# Band gap, density, lattice parameter a and refractive index in crystals with the half-Heusler structure

Here we look at 11 crystals with the half-Heusler structure. The table shows their band gap, density, lattice parameter a and refractive index. We calculated these values with LDA, using VASP.

```
crystal  band gap (eV)  density (g/cm³)  a (Å)  long-wavelength refractive index
HfPtGe            1.22           13.281   6.07                             4.083
HfRhSb            1.20           11.308   6.19                             3.945
HfPtSi            1.38           12.302   6.01                             3.909
HfPtSn            0.97           13.261   6.27                             3.974
ZrPtGe            1.28           10.496   6.10                             4.142
TiPtGe            0.87           10.297   5.88                             4.382
PbClF             3.59            6.607   6.41                             2.055
TiPtSn            0.80           10.480   6.12                             4.464
BaClF             5.77            4.161   6.74                             1.670
CaClF             6.03            2.865   6.03                             1.695
TiPtSi            0.88            9.174   5.81                             4.258
```

There is a tendency in the table. Crystals with a higher refractive index generally show a smaller band gap. It holds for most crystals, but not necessarily for all. Be careful with this trend. For ZrPtGe, the refractive index is 4.142 and the band gap is 1.28 eV. For HfRhSb, the refractive index is 3.945 and the band gap is 1.20 eV. Here the higher refractive index comes with a band gap that is larger. Here one element moves down its group: HfPtSi 3.909, HfPtGe 4.083, HfPtSn 3.974. The refractive index does not change in one direction only. Which crystal has the highest refractive index? The answer is TiPtSn, with 4.464. The lowest refractive index is found for BaClF, with 1.670. The table contains 3 crystals that contain chlorine. For these, the mean refractive index comes to 1.807. For all others it comes to 4.145.

Band gaps from LDA are usually on the small side. Measurements tend to give larger values.